## A comparison of band gap and effective hole mass in crystals of three elements

This section looks at 20 crystals of three elements. For each of them, the band gap and effective hole mass were calculated with PBE, using FLEUR MaX-R8.1. Before these calculations, the crystal structures were relaxed with PBEsol, which is another method.

| crystal | structure | band gap (eV) | hole mass (mₑ) |
|---|---|---|---|
| CsMgCl3 | R-3m | 5.14 | 1.686 |
| Ba4Se3O | Pm-3m | 1.36 | 1.252 |
| BaMg2P2 | P-3m1 | 1.19 | 0.351 |
| CaMgH4 | I4_1md | 3.17 | 1.278 |
| ScGaSb2 | P3m1 | 0.52 | 0.229 |
| Zn4S3O | Cm | 0.81 | 0.400 |
| Ca4S3O | Pm-3m | 2.20 | 0.749 |
| LaLuO3 | P6_3/mmc | 3.25 | 2.600 |
| RbYS2 | R-3m | 2.27 | 0.561 |
| HfTi3O8 | Cmmm | 2.02 | 2.511 |
| CaZn2P2 | P-3m1 | 0.81 | 0.224 |
| LuYO3 | I4/mcm | 1.89 | 0.862 |
| Al3Sb2P | I-4m2 | 0.85 | 0.215 |
| SrCaH4 | P4/nmm | 0.45 | 0.308 |
| ZnGeN2 | R-3m | 0.83 | 0.632 |
| Cu3AgO2 | R-3m | 0.73 | 0.492 |
| CaMg2Bi2 | P-3m1 | 0.57 | 0.103 |
| CdPbS2 | R-3m | 0.83 | 0.512 |
| Sr4SeS3 | Pm-3m | 2.36 | 0.487 |
| InBN2 | R-3m | 0.50 | 0.482 |

Crystals with a larger band gap mostly have a larger effective hole mass as well, although this is a tendency and not a strict rule. An exception is Al3Sb2P: its band gap is larger than that of InBN2 (0.85 eV against 0.50 eV), yet its effective hole mass is smaller (0.215 mₑ against 0.482 mₑ). Looking at the effective hole mass, the two ends of the range are LaLuO3 with 2.600 mₑ and CaMg2Bi2 with 0.103 mₑ. For the crystals that contain oxygen, 7 in total, the mean effective hole mass is 1.267 mₑ. For the rest it is 0.544 mₑ.